**Sheets that contain selenium: ionisation energy, electron affinity and minimum direct gap**

The following 9 sheets that contain selenium are listed with their ionisation energy, electron affinity and minimum direct gap, as calculated in PySCF with LDA. Before these calculations, all structures had been relaxed with PBE+D3(BJ).

\begin{tabular}{lrrrr}
\hline
crystal & form & ionisation energy (eV) & electron affinity (eV) & minimum direct gap (eV) \\
\hline
MoSe2 & turned 180°, Se over Se & 5.392 & 4.0 & 1.6 \\
HfSe2 & 5 layers & 5.734 & 5.3 & 1.5 \\
ZnPbSe2 & single layer & 6.085 & 4.8 & 1.5 \\
BiSbSe3 & single layer & 5.769 & 5.1 & 1.1 \\
PtSe2 & turned 180°, Se over Se & 5.536 & 4.7 & 1.0 \\
As4Se3S3 & single layer & 5.248 & 4.5 & 0.9 \\
PtSnSe4 & 2 layers & 5.452 & 4.9 & 0.7 \\
BiSbTe2Se & parallel, Te over Se & 5.173 & 4.7 & 0.5 \\
BiSb3Te4Se2 & 2 layers & 5.076 & 4.7 & 0.5 \\
\hline
\end{tabular}

ZnPbSe2 has the highest ionisation energy in the table (6.085 eV), BiSb3Te4Se2 the lowest (5.076 eV). In most cases, the larger the minimum direct gap, the higher the ionisation energy. One exception: MoSe2, with minimum direct gap 1.6 eV, has an ionisation energy of 5.392 eV, while BiSbSe3, with minimum direct gap 1.1 eV, has 5.769 eV. So MoSe2 has the larger minimum direct gap but its ionisation energy is lower.